15 films that contain germanium. Columns: surface energy and mean nearest-neighbour distance. Values calculated with PBEsol, run in GPAW 26.7.0.

```
crystal         crystal structure    film  surface energy (J/m²)  mean nearest-neighbour distance (Å)
SnGeSiC(11-20)                R3m   7.4 Å                   1.19                                2.052
NbWSi2Ge2(100)               C2/m  12.2 Å                   1.96                                2.603
NbWSi3Ge(010)                Amm2   4.6 Å                   2.18                                2.531
WMoSi3Ge(010)                Amm2   4.6 Å                   2.28                                2.532
GeSe(11-20)                   R3m  11.7 Å                   0.37                                2.580
NbReGe4(100)                 C2/m   4.1 Å                   1.49                                2.643
CdGeAs2(110)                I-42d   4.2 Å                   0.49                                2.420
Ta3Si5Ge(001)                  C2  13.2 Å                   2.61                                2.577
VMo2Si5Ge(010)                 Cm   9.0 Å                   2.27                                2.538
GeSnTeS(11-20)                R3m   8.2 Å                   0.29                                2.576
RhGe(001)                    Pnma  12.9 Å                   1.81                                2.446
HfTiGe2(010)                 Amm2   7.6 Å                   1.80                                2.668
Si3Ge2C(11-20)               P3m1   5.5 Å                   0.80                                2.157
GeO2(101)                  rutile   9.7 Å                   1.73                                1.829
HgGeSe2(100)               Pmn2_1   3.9 Å                   0.22                                2.484
```

In this set, surface energy does not follow mean nearest-neighbour distance in any clear way.